The table below lists the calculated densities of states near the Fermi level of 13 crystals that contain tellurium, obtained with LAK in VASP. The crystal structures used here had previously been relaxed with PBE. Keep in mind that the mean atomic mass follows from the formula alone.

```
crystal,DOS within 0.2 eV of the Fermi level (states/eV per atom),mean atomic mass (u)
GeTe2 (rutile),0.76,109
Hg2TeSe (R-3m),0.57,152
Co2TeO (C2/m),0.47,65
ZrSnTe4 (P-4m2),0.43,120
Hf2TeN (Pmm2),0.39,125
RuMoTe2Se2 (P2/m),0.39,102
Hg3TeSeS (Imm2),0.38,140
Ag2As2Te3S3 (Cm),0.34,84
CuSbTe2 (R3m),0.30,110
Li4Tl2TeC (R-3m),0.26,72
Ag2Bi2Te3S3 (Cm),0.21,111
Na6GeTe (P-6m2),0.17,42
InAuTeS (R3m),0.03,118
```

If the crystals are sorted by mean atomic mass, the density of states near the Fermi level column does not follow in any clear way. Splitting the table helps. For the 4 crystals that contain sulfur, the mean density of states near the Fermi level is 0.24 states/eV per atom, and for the remaining ones it is 0.42 states/eV per atom.